### Table of band gaps for crystals of two elements

Below are the band gaps of 14 crystals of two elements. These were computed, not measured. We used HSEsol as run in VASP. We did not relax the structures here. That had been done earlier with HSE06. No calculation was needed for the mean atomic mass. The formula fixed it.

```
crystal  structure  band gap (eV)  mean atomic mass (u)
BaS      NiAs type          2.729                  84.7
ZrO2      P4_2/nmc          5.659                  41.1
AlN       wurtzite          5.575                  20.5
SiO2        rutile          7.728                  20.0
SnO2        rutile          2.827                  50.2
FeSi         P2_13          1.421                  42.0
SiC         P6_3mc          3.099                  20.0
MgS       wurtzite          4.381                  28.2
GeC         P6_3mc          2.958                  42.3
SiN2          Pa-3          6.805                  18.7
SiO2      P4_12_12          7.384                  20.0
Ga2O3         Pbcn          4.251                  37.5
ZnTe      wurtzite          2.064                  96.5
BaO      NiAs type          3.733                  76.7
```

SiO2 (rutile) had the largest band gap in the table, 7.728 eV. FeSi had the smallest, 1.421 eV. Band gap and mean atomic mass tended to move in opposite directions. A larger band gap usually came with a lower mean atomic mass. ZrO2 went against this. Its band gap was larger than that of SiC (5.659 eV against 3.099 eV). Yet its mean atomic mass was higher: 41.1 u against 20.0 u.